### Values of Debye temperature, shear modulus and lattice parameter a in crystals with the cubic perovskite structure that contain oxygen

The table covers 14 crystals with the cubic perovskite structure that contain oxygen. Their Debye temperature, shear modulus and lattice parameter a were obtained from calculations with PET-OMat-S in UPET 0.3.1.

| crystal | elastic Debye temperature (K) | shear modulus (GPa) | a (Å) |
|---|---|---|---|
| LaTlO3 | 290 | 38.6 | 4.303 |
| NbPbO3 | 375 | 60.6 | 4.110 |
| RbBiO3 | 393 | 64.2 | 4.339 |
| HfPbO3 | 403 | 87.4 | 4.153 |
| SrMoO3 | 424 | 51.8 | 4.066 |
| BaTaO3 | 427 | 83.2 | 4.127 |
| YTiO3 | 435 | 45.1 | 3.895 |
| BaCrO3 | 457 | 63.8 | 3.983 |
| PbTiO3 | 476 | 89.2 | 3.971 |
| YVO3 | 489 | 58.5 | 3.890 |
| SrSnO3 | 519 | 86.7 | 4.112 |
| NdNiO3 | 523 | 93.2 | 3.821 |
| BaTiO3 | 587 | 104.0 | 4.033 |
| ScAlO3 | 860 | 126.6 | 3.645 |

The lattice parameter a ranges from 3.645 Å for ScAlO3 to 4.339 Å for RbBiO3. Across the table, the Debye temperature largely falls as the lattice parameter a rises. Compare SrSnO3 and YTiO3: lattice parameter a 4.112 Å and 3.895 Å, Debye temperature 519 K and 435 K. Despite the larger lattice parameter a, SrSnO3 has the higher Debye temperature.